The table lists 20 crystals of four elements. For each one it gives the Young's modulus, maximum zone-centre phonon frequency without LO shift, mean nearest-neighbour distance and density. All values were calculated with PBE in VASP 6.6.1.

| crystal | structure | Young's modulus (GPa) | max. phonon at Γ, no LO shift (cm⁻¹) | mean nearest-neighbour distance (Å) | density (g/cm³) |
|---|---|---|---|---|---|
| Ge2CSO | Cc | 85 | 848 | 1.92 | 3.748 |
| Li2TaAsO6 | P4/m | 278 | 852 | 1.97 | 5.776 |
| NbPbAsO6 | P312 | 104 | 704 | 1.97 | 6.138 |
| PbSbAsO6 | P312 | 123 | 654 | 1.98 | 6.472 |
| Sc2Al3In3N8 | Cmm2 | 160 | 675 | 2.02 | 4.822 |
| Sc2AlInN4 | Cm | 305 | 633 | 2.17 | 5.342 |
| Sr2HfSnO6 | P4/m | 227 | 743 | 2.19 | 6.812 |
| TaWMoN3 | R3 | 472 | 539 | 2.20 | 13.241 |
| Cs2NaYF6 | Fm-3m | 41 | 448 | 2.42 | 4.209 |
| Ti2NiPtSi2 | Pmc2_1 | 256 | 412 | 2.43 | 7.962 |
| AlInAsP | Pmm2 | 88 | 383 | 2.48 | 4.140 |
| AlGaAg2Se4 | I-4 | 48 | 329 | 2.49 | 5.114 |
| ZnCd2HgS4 | P3m1 | 50 | 307 | 2.49 | 5.180 |
| Al3Ga2Sb2As3 | Cm | 86 | 340 | 2.52 | 4.370 |
| AlInSbP | Pmm2 | 74 | 347 | 2.55 | 4.373 |
| Cd3HgSeS3 | P3m1 | 43 | 275 | 2.59 | 5.435 |
| Al2InSb2As | Cm | 70 | 326 | 2.60 | 4.542 |
| Mg2HgTe2S | P3m1 | 37 | 332 | 2.66 | 4.766 |
| Cd4Te2SeS | P3m1 | 37 | 254 | 2.71 | 5.285 |
| Cs2LiLaI6 | Fm-3m | 14 | 165 | 3.29 | 4.163 |

Compare the maximum zone-centre phonon frequency without LO shift and Young's modulus columns. Mostly, where the maximum zone-centre phonon frequency without LO shift is higher, the Young's modulus is higher too. Take Ge2CSO and Ti2NiPtSi2. The maximum zone-centre phonon frequency without LO shift of Ge2CSO is higher (848 cm⁻¹ vs. 412 cm⁻¹), but its Young's modulus is lower (85 GPa vs. 256 GPa). This goes against the trend.

The Young's modulus is highest for TaWMoN3 (472 GPa) and lowest for Cs2LiLaI6 (14 GPa). 3 crystals in the table contain nitrogen. Their mean Young's modulus is 312 GPa. For the others, the mean is 98 GPa. For Ge2CSO and Li2TaAsO6, the maximum zone-centre phonon frequency without LO shift is close: 848 cm⁻¹ versus 852 cm⁻¹. The Young's modulus is not close: 85 GPa versus 278 GPa. PBE usually gives volumes slightly larger than measured. Densities then come out slightly too low.